**Overview of band gaps for crystals of space group P3m1**

I've put the band gaps of 8 crystals of space group P3m1 into the table below. The figures come from PW91 calculations run in Elk. I should mention that the crystal structures were relaxed beforehand with PBEsol, not with the method used here. Unlike the other values, the mean atomic mass does not depend on the calculations, only on the formula.

| crystal | mean atomic mass (u) | band gap (eV) |
|---|---|---|
| GaAlN2 | 31 | 2.90 |
| TaNbC | 95 | 0.00 |
| Al3As2P | 44 | 1.40 |
| B2SbAs | 55 | 0.60 |
| GaAlAs2 | 62 | 0.79 |
| GaAlP2 | 40 | 1.51 |
| GaAlSb2 | 85 | 0.17 |
| AlInP2 | 51 | 1.48 |

In most cases a larger band gap goes with a lower mean atomic mass, although there are exceptions. GaAlAs2 goes against this: its band gap is larger than that of B2SbAs (0.79 eV against 0.60 eV), yet its mean atomic mass is higher (62 u against 55 u). In GaAlN2 2.90 eV, GaAlP2 1.51 eV, GaAlAs2 0.79 eV, GaAlSb2 0.17 eV, where only one element moves down its group, the band gap goes down steadily.